For 13 cobalt-doped crystals, distance to the site's neighbours, density of states near the Fermi level and substitution energy were calculated with PBEsol in the unnamed code, and the table gives the results.

| crystal | crystal structure | defect | mean distance to neighbours (Å) | DOS within 0.4 eV of the Fermi level (states/eV per atom) | substitution energy (eV) |
|---|---|---|---|---|---|
| Hf2Cu | I4/mmm | Co-doped, −0.8% biaxial strain in the (001) plane, cell of 27 atoms | 2.889 | 0.59 | -0.3 |
| Si5C | I-4m2 | Co-doped, cell of 54 atoms | 2.146 | 0.16 | -0.2 |
| Fe3Ni13 | P-6m2 | Co-doped, cell of 48 atoms | 2.455 | 1.03 | 0.0 |
| MnPt8 | I4/mmm | Co-doped, cell of 27 atoms | 2.724 | 1.16 | 0.2 |
| Al3Ni2 | P-3m1 | Co-doped, cell of 45 atoms | 2.511 | 0.30 | 0.3 |
| Ir3W | P6_3/mmc | Co-doped, cell of 24 atoms | 2.691 | 0.58 | 0.4 |
| BaIn9Ir2 | P6/mmm | Co-doped, cell of 24 atoms | 2.722 | 0.29 | 0.5 |
| Cr2CuS4 | spinel | Co-doped, cell of 28 atoms | 2.263 | 0.41 | 0.7 |
| MnAl2FeRh4 | P4/mmm | Co-doped, cell of 32 atoms | 2.571 | 0.61 | 0.8 |
| CrWSi4 | C2/m | Co-doped, cell of 36 atoms | 2.535 | 0.21 | 1.1 |
| AlRh | CsCl type | Co-doped, cell of 32 atoms | 2.528 | 0.34 | 1.1 |
| In3Pd2 | P-3m1 | Co-doped, cell of 30 atoms | 2.811 | 0.32 | 1.4 |
| Cu3Pt | Cu3Au type | Co-doped, cell of 32 atoms | 2.542 | 0.55 | 1.4 |

Density of states near the Fermi level and substitution energy show no clear relation in this table. The defects are neutral, and their energies are for atoms exchanged with the pure elements.